**Calculated maximum atomic spin moment and gap between filled and empty levels of point defects in crystals that contain nitrogen**

The table lists the maximum atomic spin moment and gap between filled and empty levels of 10 point defects in crystals that contain nitrogen. We calculate all values with HSE06 in VASP. We relax all crystal structures with r2SCAN before these calculations.

| crystal | crystal structure | defect | max. spin moment of an atom (μB) | gap between filled and empty levels (eV) |
|---|---|---|---|---|
| Si3Ge3N8 | Cc | N vacancy (site 6 of 8), cell of 27 atoms | 0.2 | 1.3 |
| ScAl2Ga3N6 | Cm | Ga vacancy (site 3 of 3), cell of 35 atoms | 0.6 | 1.2 |
| ZnGeN2 | R-3m | Ge vacancy, cell of 27 atoms | 0.3 | 0.0 |
| Al5GaN6 | P31m | Si-doped, cell of 36 atoms | 0.2 | 0.0 |
| SiN2 | Pa-3 | Nb-doped, cell of 48 atoms | 0.8 | 1.8 |
| Sc3Ga2InN6 | Cm | Sc vacancy (site 2 of 3), cell of 23 atoms | 0.5 | 0.0 |
| ScInN2 | C2/m | Sc vacancy (site 2 of 2), cell of 23 atoms | 0.3 | 0.0 |
| Mg3MoN4 | Pmn2_1 | S-doped, cell of 32 atoms | 0.7 | 1.6 |
| AlN | zinc blende | 3.7% Co | 2.9 | 2.1 |
| ScN | zinc blende | Sc vacancy, cell of 31 atoms | 0.5 | 0.9 |

A larger gap between filled and empty levels mostly goes with a larger maximum atomic spin moment in this set. One exception is the N vacancy in Si3Ge3N8: its gap between filled and empty levels is larger than that of the Sc vacancy in Sc3Ga2InN6 (1.3 eV against 0.0 eV), yet its maximum atomic spin moment is smaller (0.2 μB against 0.5 μB).